# Crystals that contain carbon, calculated Fermi velocity and density of states at the Fermi level

The following values of Fermi velocity and density of states at the Fermi level were calculated for 9 crystals that contain carbon with LDA, using GPAW. The mean atomic mass is not a calculated result but follows from the formula.

| crystal | mean Fermi velocity (×10⁵ m/s) | mean atomic mass (u) | DOS at the Fermi level (states/eV per atom) |
|---|---|---|---|
| NbC (rock salt) | 8.30 | 52.5 | 0.36 |
| Si3C (R3m) | 8.05 | 24.1 | 0.21 |
| YHfC2 (R-3m) | 6.06 | 72.9 | 0.47 |
| TiC (rock salt) | 5.51 | 29.9 | 0.15 |
| YNbC2 (R-3m) | 5.23 | 51.5 | 0.17 |
| VC (rock salt) | 4.87 | 31.5 | 0.53 |
| VC (P6_3/mmc) | 3.67 | 31.5 | 0.68 |
| VC (NiAs type) | 2.75 | 31.5 | 0.78 |
| VC (WC type) | 2.65 | 31.5 | 1.09 |

In most cases, a higher density of states at the Fermi level goes with a lower Fermi velocity. The tendency does not hold for NbC and TiC. Although NbC has the higher density of states at the Fermi level, 0.36 states/eV per atom compared with 0.15 states/eV per atom, its Fermi velocity of 8.30 ×10⁵ m/s is higher than the 5.51 ×10⁵ m/s of TiC. Likewise, YHfC2 has a higher density of states at the Fermi level than YNbC2 (0.47 states/eV per atom and 0.17 states/eV per atom, respectively), while the Fermi velocity of YHfC2 (6.06 ×10⁵ m/s) is higher than that of YNbC2 (5.23 ×10⁵ m/s). The 4 crystals that contain vanadium have a mean Fermi velocity of 3.48 ×10⁵ m/s, the others one of 6.63 ×10⁵ m/s.